We run PBEsol calculations in Quantum ESPRESSO 7.5 on 12 crystals that contain fluorine and collect their band gap, volume per atom and density in the table below.

| crystal | structure | band gap (eV) | volume per atom (Å³) | density (g/cm³) |
|---|---|---|---|---|
| Li2HfF6 | P-31m | 7.72 | 10.942 | 5.2 |
| SrCa2F6 | I4/mmm | 6.99 | 14.130 | 3.7 |
| CdF2 | rutile | 2.70 | 15.329 | 5.4 |
| AgBiF4 | Pmn2_1 | 2.07 | 14.248 | 7.6 |
| K2NiF6 | Fm-3m | 1.74 | 14.577 | 3.2 |
| InOF | R-3m | 1.43 | 11.757 | 7.1 |
| YTeF | R-3m | 0.22 | 23.647 | 5.5 |
| AlPbS2F | P4/mmm | 0.20 | 17.200 | 6.1 |
| BaCuF3 | cubic perovskite | 0.00 | 14.767 | 5.8 |
| BaAlGeF | P4/nmm | 0.00 | 21.578 | 4.9 |
| Cs2NbF6 | P-3m1 | 0.00 | 18.852 | 4.6 |
| K2TeBrF6 | Fm-3m | 0.00 | 23.428 | 2.8 |

The table shows a clear tendency. Crystals whose band gap is larger mostly have a volume per atom that is smaller. YTeF breaks this: its band gap is 0.22 eV against 0.00 eV for BaCuF3, so it has the larger band gap, yet its volume per atom of 23.647 Å³ is larger than the 14.767 Å³ of BaCuF3.